Crystals of space group Pnma: mean nearest-neighbour distance and band gap

For 7 crystals of space group Pnma, I calculated the mean nearest-neighbour distance and band gap with PBE, using VASP. The values are collected below. The mean atomic mass is not a result of the calculations. It follows directly from the formula.

| crystal | mean nearest-neighbour distance (Å) | band gap (eV) | mean atomic mass (u) |
|---|---|---|---|
| GaAu | 2.64 | 0.00 | 133 |
| LiTaO3 | 1.95 | 2.50 | 47 |
| HfWC | 2.17 | 0.00 | 125 |
| BaBr2 | 3.30 | 4.42 | 99 |
| Sr2WO5 | 2.06 | 2.84 | 55 |
| HfNbSi | 2.65 | 0.00 | 100 |
| ScF3 | 2.05 | 5.70 | 25 |

The mean atomic mass and the band gap broadly move in opposite directions. Crystals with a higher mean atomic mass mostly have a smaller band gap. This does not hold for BaBr2 and LiTaO3. Although the mean atomic mass of BaBr2 is higher (99 u compared with 47 u), its band gap is larger (4.42 eV compared with 2.50 eV).